Volume per atom and formation energy for a set of crystals that contain aluminium

Using PBE as implemented in VASP 6.6.1, the volume per atom and formation energy of 19 crystals that contain aluminium were calculated. The results are shown below.

<table>
<tr><th>crystal</th><th>structure</th><th>volume per atom (Å³)</th><th>formation energy (eV/atom)</th></tr>
<tr><td>Al3GaIn2Sb6</td><td>P3m1</td><td>32.2</td><td>-0.12</td></tr>
<tr><td>Al3In2Sb4P</td><td>R3m</td><td>30.5</td><td>-0.15</td></tr>
<tr><td>AlIn3Sb3N</td><td>R3m</td><td>28.4</td><td>0.04</td></tr>
<tr><td>Al2In3BAs6</td><td>Cm</td><td>24.5</td><td>-0.14</td></tr>
<tr><td>Al5Sb2P3</td><td>R3m</td><td>24.3</td><td>-0.36</td></tr>
<tr><td>AlGa3B2P6</td><td>Pm</td><td>17.5</td><td>-0.26</td></tr>
<tr><td>AlAg2Ir2As</td><td>P4mm</td><td>17.4</td><td>-0.19</td></tr>
<tr><td>TiAl4Mo</td><td>Amm2</td><td>15.5</td><td>-0.30</td></tr>
<tr><td>AlAgPtIr</td><td>P4mm</td><td>15.5</td><td>-0.22</td></tr>
<tr><td>AlNiPtAs</td><td>Pmn2_1</td><td>15.2</td><td>-0.50</td></tr>
<tr><td>HoMn4Al8</td><td>I4/mmm</td><td>15.0</td><td>-0.35</td></tr>
<tr><td>Al3Cu3Ir2</td><td>P-6m2</td><td>14.8</td><td>-0.34</td></tr>
<tr><td>Al7Fe3Ge3</td><td>P6_3/mmc</td><td>14.4</td><td>-0.18</td></tr>
<tr><td>AlGaCo2Cu2As2</td><td>P2_1</td><td>14.1</td><td>-0.15</td></tr>
<tr><td>LuNb2AlO8</td><td>Cm</td><td>13.7</td><td>-2.93</td></tr>
<tr><td>LaScAlBiO6</td><td>R3</td><td>13.4</td><td>-2.67</td></tr>
<tr><td>AlInAg2O4</td><td>P1</td><td>13.3</td><td>-1.47</td></tr>
<tr><td>Al6Co2RhIr3</td><td>P-3m1</td><td>13.1</td><td>-0.86</td></tr>
<tr><td>YScAlN3</td><td>C2/c</td><td>11.8</td><td>-1.41</td></tr>
</table>

In general, the formation energy tends to be higher where the volume per atom is larger, though not in every case. Al5Sb2P3 goes against this trend. Its volume per atom is larger than that of AlGaCo2Cu2As2, 24.3 Å³ against 14.1 Å³. Yet its formation energy is lower, -0.36 eV/atom against -0.15 eV/atom.